For 9 crystals that contain magnesium, the table gives the density and volume per atom as calculated with PET-MAD-S 1.6 in UPET 0.3.1. The column of mean atomic mass is derived from the formula rather than calculated.

```
crystal    structure  density (g/cm³)  volume per atom (Å³)  mean atomic mass (u)
MgAl3B8         Pmmm             3.10                   8.6                  16.0
Mg2ZrO4         Imma             4.09                  11.8                  29.1
Mg4HfN4        P-43m             4.73                  12.9                  36.9
BaMgF4          R-3m             4.45                  14.8                  39.6
MgZrAlIr       F-43m             8.28                  16.8                  83.7
MgInAg2      Heusler             7.83                  18.8                  88.7
MgIn            R-3m             5.08                  22.7                  69.6
MgIn4HgS8      F-43m             4.87                  22.9                  67.2
Mg4Te2SeS         Cm             3.34                  28.8                  57.9
```

On the whole, the mean atomic mass rises with the volume per atom, though not in every case. An exception is Mg4Te2SeS: its volume per atom is larger than that of MgZrAlIr (28.8 Å³ against 16.8 Å³), yet its mean atomic mass is lower (57.9 u against 83.7 u). For the 3 crystals that contain indium, the volume per atom averages 21.5 Å³. The remaining crystals average 15.6 Å³. At the extremes of volume per atom stand Mg4Te2SeS with 28.8 Å³ and MgAl3B8 with 8.6 Å³.

Such calculations leave open whether each crystal here can actually be made, and a few are known only on paper.